The table lists the formation energy and maximum zone-centre phonon frequency without LO shift of 19 crystals that contain indium, calculated with PET-OMat-S in UPET 0.3.1.

```
crystal	structure	formation energy (eV/atom)	max. phonon at Γ, no LO shift (cm⁻¹)
InGeBiSe4	I-4m2	-0.249	143.04
In4Ni	Ccce	-0.046	180.13
In2Co2AgAu	P-6m2	0.247	187.32
InAgSe2	I-42d	-0.429	191.90
In2Cu3PdSn2	Pm	-0.040	193.30
In2SbAs	Pmn2_1	-0.164	197.98
Mn4In5Ni	P4/mmm	0.133	198.94
Mg2In3Ag3	P-6m2	-0.101	232.40
Y2Mg3In3	P-6m2	-0.044	245.01
Zr2ZnInNi	Cmmm	-0.416	246.40
InP	zinc blende	-0.232	283.76
AlIn5P6	P3m1	-0.282	422.85
In2CS	R3m	0.248	503.69
AlIn2AsN2	Pm	-0.124	602.02
Sc2GaInN4	Pmmm	-0.864	602.21
Al2In3Sb3N2	Imm2	0.075	710.66
AlIn2B2P5	R3m	0.005	714.12
Al4GaInN6	P3m1	-0.992	820.59
In3B5N8	C2	-0.384	1219.31
```

The formation energy ranges from -0.992 eV/atom for Al4GaInN6 to 0.248 eV/atom for In2CS. No clear trend links the maximum zone-centre phonon frequency without LO shift to the formation energy among these crystals. Among the 5 crystals that contain nitrogen, the formation energy averages -0.458 eV/atom. Among the remaining crystals it averages -0.098 eV/atom.